**Crystals of three elements, calculated minimum direct gap, shear modulus, elastic constant C11 and elastic constant C13**

We calculated minimum direct gap, shear modulus, elastic constant C11 and elastic constant C13 for 6 crystals of three elements with r2SCAN. VASP 6.6.1 was used for all runs. The results are listed below.

```json
[
  {"crystal": "K2PtC2", "structure": "P-3m1", "minimum direct gap (eV)": 1.1, "shear modulus (GPa)": 19.5, "C11 (GPa)": 42, "C13 (GPa)": 10.6},
  {"crystal": "SrMg2P2", "structure": "P-3m1", "minimum direct gap (eV)": 2.6, "shear modulus (GPa)": 45.2, "C11 (GPa)": 120, "C13 (GPa)": 28.4},
  {"crystal": "Al2InP3", "structure": "P3m1", "minimum direct gap (eV)": 2.4, "shear modulus (GPa)": 45.0, "C11 (GPa)": 151, "C13 (GPa)": 42.8},
  {"crystal": "In2AsP", "structure": "P-4m2", "minimum direct gap (eV)": 0.5, "shear modulus (GPa)": 32.1, "C11 (GPa)": 114, "C13 (GPa)": 49.4},
  {"crystal": "AlIn4P5", "structure": "I-4m2", "minimum direct gap (eV)": 1.5, "shear modulus (GPa)": 37.5, "C11 (GPa)": 131, "C13 (GPa)": 55.9},
  {"crystal": "SrAs2O6", "structure": "P-31m", "minimum direct gap (eV)": 4.6, "shear modulus (GPa)": 66.8, "C11 (GPa)": 300, "C13 (GPa)": 59.4}
]
```

The shear modulus and the minimum direct gap tend to increase together in this table. In2AsP and K2PtC2 go against this tendency. In2AsP has the higher shear modulus of the two (32.1 GPa against 19.5 GPa). Yet its minimum direct gap is smaller: 0.5 eV against 1.1 eV.